For 12 crystals of four elements, the effective hole mass, minimum direct gap, volume per atom and formation energy were calculated with r2SCAN using VASP, and the results are given below.

```
crystal      structure  hole mass (mₑ)  minimum direct gap (eV)  volume per atom (Å³)  formation energy (eV/atom)
AlGa5Sb4As2         Cm             0.1                      0.4                  26.8                      −0.292
ZnCdHgTe3         Imm2             0.1                      0.6                  33.0                      −0.425
AlGaInAs3           Cm             0.2                      1.0                  24.6                      −0.484
BeCd2Te2Se       I-4m2             0.3                      1.4                  28.7                      −0.550
Cs2AgSbBr6       Fm-3m             0.4                      2.2                  35.4                      −1.360
Zn2BeSeS2        I-4m2             0.4                      3.0                  18.7                      −0.966
Sc3GaIn4N8        P3m1             0.5                      1.2                  14.7                      −0.837
CsRbIn2Cl6       F-43m             0.7                      2.3                  33.0                      −1.681
Y3GeN3O2          Fmm2             1.0                      2.9                  12.6                      −2.128
La3AgGeS7         P6_3             1.1                      2.5                  23.3                      −1.783
Zr2HfSiO8           Pm             2.1                      3.3                  11.5                      −3.448
YAl2GaO6            R3             2.3                      5.0                  10.0                      −3.098
```

Where the effective hole mass is larger, the volume per atom is mostly smaller. Cs2AgSbBr6 departs from this pattern relative to AlGa5Sb4As2. Its effective hole mass is larger, 0.4 mₑ against 0.1 mₑ, while its volume per atom is larger, 35.4 Å³ against 26.8 Å³. Another case runs against the trend: CsRbIn2Cl6 has a larger effective hole mass than AlGaInAs3 (0.7 mₑ and 0.2 mₑ), but the volume per atom of CsRbIn2Cl6 is larger, with 33.0 Å³ against 24.6 Å³. Of all entries, Cs2AgSbBr6 has the largest volume per atom (35.4 Å³) and YAl2GaO6 the smallest (10.0 Å³).